## Crystals of space group Pm that contain nitrogen, computed lattice parameter b, density and band gap

The table lists lattice parameter b, density and band gap for 8 crystals of space group Pm that contain nitrogen. All values were calculated with PBE+D3(BJ) in VASP 6.6.1.

| crystal | b (Å) | density (g/cm³) | band gap (eV) |
|---|---|---|---|
| AlB7As2N6 | 2.5639 | 2.9 | 0.0 |
| AlB7P2N6 | 2.5645 | 2.2 | 0.0 |
| AlB7Sb2N6 | 2.5988 | 3.4 | 0.0 |
| AlInSbN | 3.2072 | 5.8 | 0.0 |
| NbAlBr2N2 | 3.2605 | 4.9 | 1.0 |
| Hf2Ti2BrN4Cl3 | 3.3947 | 5.2 | 1.1 |
| HfTiBrN2Cl | 3.4170 | 5.5 | 1.1 |
| Hf2Ti2Br3N4Cl | 3.4401 | 5.7 | 1.1 |

Crystals with a larger lattice parameter b mostly have a larger band gap as well. Going down the group, the lattice parameter b changes direction: AlB7P2N6 2.5645 Å, AlB7As2N6 2.5639 Å, AlB7Sb2N6 2.5988 Å. Band gaps calculated with PBE+D3(BJ) are usually smaller than measured ones. These calculations do not show whether all of these crystals can be made. Some exist only on paper.